Crystals of space group Imm2 and their calculated band gap and mean nearest-neighbour distance

Calculations with PBEsol, carried out in Quantum ESPRESSO, provide the band gap and mean nearest-neighbour distance of the 12 crystals of space group Imm2 listed in the table below. Unlike the other columns, the mean atomic mass is not calculated but is determined by the formula alone.

| crystal | band gap (eV) | mean nearest-neighbour distance (Å) | mean atomic mass (u) |
|---|---|---|---|
| CaZrAl2O6 | 3.64 | 1.9372 | 28 |
| Be8S7O | 2.59 | 1.9463 | 20 |
| Mg2Zn2SiSnO8 | 1.89 | 1.8762 | 32 |
| YGaCu2O4 | 1.24 | 1.8868 | 44 |
| Al2GaSb3 | 0.75 | 2.6521 | 81 |
| GaIn4P5 | 0.66 | 2.4683 | 68 |
| Al3BiAs2 | 0.53 | 2.5012 | 73 |
| GaIn2SbAs2 | 0.00 | 2.5478 | 95 |
| Ga2InSb3 | 0.00 | 2.6713 | 103 |
| V4Co4N | 0.00 | 2.0065 | 50 |
| V3Co2RuSi3 | 0.00 | 2.3322 | 51 |
| Cd2ReC2 | 0.00 | 2.1355 | 87 |

- Averaged over the 4 crystals that contain oxygen, the band gap is 2.34 eV. For the others, the mean is 0.24 eV.
- A tendency can be observed for the band gap to be smaller in crystals whose mean atomic mass is higher, though not without exceptions.
- The tendency does not hold for Al2GaSb3 and V4Co4N. The mean atomic mass is 81 u for Al2GaSb3 and 50 u for V4Co4N, but the band gap of Al2GaSb3, 0.75 eV, is larger than the 0.00 eV of V4Co4N.

Band gaps calculated with PBEsol are usually smaller than measured values.